We start from 12 point defects in crystals that contain oxygen. For each of them the table gives the gap between filled and empty levels and maximum atomic spin moment, calculated at the r2SCAN+D3(BJ) level with the unnamed plane-wave code. Keep in mind that the geometries come from an r2SCAN relaxation carried out beforehand.

| crystal | crystal structure | defect | gap between filled and empty levels (eV) | max. spin moment of an atom (μB) |
|---|---|---|---|---|
| Li3BiO4 | P2/c | 12.5% F | 0.000 | 0.235 |
| TaNbAl2O8 | Pnc2 | Ta vacancy, cell of 47 atoms | 0.832 | 1.078 |
| HfO2 | P2_1/c | Na-doped, cell of 24 atoms | 0.662 | 0.780 |
| Cs3NbO8 | I-42m | Cs vacancy (8-fold site), cell of 47 atoms | 0.000 | 0.072 |
| Ta2O5 | Cmmm | N-doped, cell of 28 atoms | 1.690 | 0.588 |
| MgZnCdO3 | P3m1 | Cd vacancy (site 1 of 2), cell of 35 atoms | 0.000 | 0.520 |
| MgSc2GeO6 | P2_1/c | N-doped, cell of 40 atoms | 1.834 | 0.608 |
| Na2LiRh3O6 | C2/m | Na vacancy, cell of 35 atoms | 0.000 | 0.084 |
| NaTi2BiO6 | R3 | Bi-on-Ti antisite (6-fold site), cell of 40 atoms | 0.249 | 0.146 |
| GaCuW2O8 | P2 | 12.5% N | 1.022 | 0.649 |
| Ba2LaNbO6 | C2/m | 16.7% Sn | 0.000 | 0.082 |
| VSeO4 | P2_1/c | O vacancy (next to 1 Se and 2 V), cell of 47 atoms | 0.893 | 0.717 |

Of the crystals in the table, the Ta vacancy in TaNbAl2O8 has the largest maximum atomic spin moment, 1.078 μB, and the Cs vacancy in Cs3NbO8 has the smallest, 0.072 μB. In most cases, the crystal with the larger gap between filled and empty levels also has the larger maximum atomic spin moment. A counterexample is found in N-doped Ta2O5 and Na-doped HfO2: 1.690 eV against 0.662 eV in gap between filled and empty levels, so N-doped Ta2O5 has the larger gap between filled and empty levels, but 0.588 μB against 0.780 μB in maximum atomic spin moment, so its maximum atomic spin moment is smaller.